GPAW calculations with r2SCAN supplied the Fermi velocity and density of states near the Fermi level of the 18 crystals with the Heusler structure tabulated below. The mean atomic mass is not a calculated result. It follows from the chemical formula.

```
crystal  mean atomic mass (u)  mean Fermi velocity (×10⁵ m/s)  DOS within 0.2 eV of the Fermi level (states/eV per atom)
Cu2AgSn                  88.4                          13.001                                                        0.2
MgNi2Sn                  65.1                           6.626                                                        0.5
Mg2PdPt                  87.5                           8.218                                                        0.3
ScGaAg2                  82.6                           6.658                                                        0.3
TiZnPt2                 125.9                           5.017                                                        0.6
LiPd2Ge                  73.1                           7.692                                                        0.4
LiAg2Si                  62.7                          11.286                                                        0.2
Li2InAg                  59.1                          11.535                                                        0.3
CuAg2Sn                  99.5                          12.022                                                        0.2
LiLu2Pt                 138.0                           3.335                                                        0.7
LiPd2Si                  62.0                           8.135                                                        0.4
LiCu2Si                  40.5                          10.976                                                        0.2
LiCrRu2                  65.3                           3.706                                                        0.8
TiZnAg2                  82.2                           4.425                                                        0.5
MgGaNi2                  52.9                           5.370                                                        0.6
Cu2AuSn                 110.7                          11.843                                                        0.2
CaInAu2                 137.2                          10.313                                                        0.4
AlGaNi2                  53.5                           7.401                                                        0.4
```

In most cases, a crystal whose Fermi velocity is higher has a lower density of states near the Fermi level. CaInAu2 runs against this tendency: its Fermi velocity of 10.313 ×10⁵ m/s is higher than that of ScGaAg2 (6.658 ×10⁵ m/s), yet its density of states near the Fermi level, 0.4 states/eV per atom, is higher than the 0.3 states/eV per atom of ScGaAg2. The 4 crystals that contain copper have a mean Fermi velocity of 11.960 ×10⁵ m/s. The others average 7.123 ×10⁵ m/s.